**Notes on crystals of space group P6/mmm that contain oxygen: volume per atom and maximum zone-centre phonon frequency without LO shift**

Below are 9 crystals of space group P6/mmm that contain oxygen. For each, the volume per atom and maximum zone-centre phonon frequency without LO shift were calculated with PET-OMAD-S, using UPET.

| crystal | volume per atom (Å³) | max. phonon at Γ, no LO shift (cm⁻¹) |
|---|---|---|
| ReMoO6 | 14.69 | 964.91 |
| WMoO6 | 14.99 | 985.86 |
| MoTeO6 | 15.24 | 920.80 |
| NaMo3O9 | 13.77 | 837.99 |
| WO3 | 15.05 | 960.38 |
| NaSb3O9 | 14.43 | 779.93 |
| TeSeO6 | 14.08 | 887.96 |
| ReSeO6 | 14.17 | 989.65 |
| MoSeO6 | 13.57 | 1007.24 |

Here the maximum zone-centre phonon frequency without LO shift does not follow the volume per atom in any clear way. At the top of the range lies MoTeO6, with a volume per atom of 15.24 Å³. At the bottom lies MoSeO6, with 13.57 Å³. The mean volume per atom is 13.94 Å³ among the 3 crystals that contain selenium. It is 14.70 Å³ among all other entries.